**Computed ionisation energy and band gap for films with (11-20) faces**

Here we report calculated ionisation energy and band gap for 10 films with (11-20) faces. All values come from r2SCAN calculations run in the unnamed code.

\begin{tabular}{lrrrr}
\hline
crystal & crystal structure & film & ionisation energy (eV) & band gap (eV) \\
\hline
CsCrS2(11-20) & R-3m & 7.3 Å & 3.09 & 0.6 \\
Si3Sn(11-20) & P3m1 & 10.0 Å, H-capped & 4.68 & 1.4 \\
InBPN(11-20) & P3m1 & 6.8 Å & 4.97 & 0.8 \\
GaIn2As3(11-20) & P3m1 & 4.3 Å & 5.40 & 1.9 \\
AlGa2SbAs2(11-20) & P3m1 & 4.1 Å & 5.45 & 1.8 \\
ZnSe(11-20) & R3m & 8.0 Å & 6.06 & 2.6 \\
LiNbO3(11-20) & R3c & 5.1 Å & 6.61 & 4.0 \\
RbBrO3(11-20) & R3m & 9.2 Å & 6.93 & 4.7 \\
MgSiO3(11-20) & R-3 & 4.7 Å & 6.93 & 4.5 \\
GaInF6(11-20) & R-3 & 7.8 Å & 10.10 & 4.3 \\
\hline
\end{tabular}

Of all the entries, GaInF6(11-20) reaches the highest ionisation energy (10.10 eV), while CsCrS2(11-20) has the lowest ionisation energy (3.09 eV). Broadly, where the ionisation energy is higher, the band gap is larger too. One departure concerns GaInF6(11-20) and RbBrO3(11-20). With 10.10 eV, GaInF6(11-20) has a higher ionisation energy than RbBrO3(11-20) with 6.93 eV, but its band gap is smaller: 4.3 eV compared with 4.7 eV.